**Calculated band gaps of crystals of space group P-42_1m that contain oxygen**

This table gives band gaps for 11 crystals of space group P-42_1m that contain oxygen. The values are not measured. They were calculated with PBEsol, using GPAW 26.7.0. The mean atomic mass in the table is not a result of the calculations. It follows directly from the chemical formula.

| crystal | mean atomic mass (u) | band gap (eV) |
|---|---|---|
| Ba2ZnGe2O7 | 49.77 | 3.09 |
| HfSiO4 | 45.10 | 3.02 |
| ZrSiO4 | 30.55 | 2.66 |
| HfSnO4 | 60.20 | 2.60 |
| HfGeO4 | 52.52 | 2.41 |
| AlSbO4 | 35.46 | 2.30 |
| TiNbO4 | 34.13 | 0.00 |
| TiTaO4 | 48.80 | 0.00 |
| HfNbO4 | 55.90 | 0.00 |
| TaNbO4 | 56.31 | 0.00 |
| NbVO4 | 34.64 | 0.00 |

The series HfSiO4 3.02 eV, HfGeO4 2.41 eV, HfSnO4 2.60 eV differs in one element only, which moves down a group of the periodic table. Along the series the band gap goes up at some steps and down at others. The band gap does not follow the mean atomic mass in any clear way for these crystals. Averaged over the 4 crystals that contain niobium, the band gap is 0.00 eV. Averaged over the rest, it is 2.30 eV.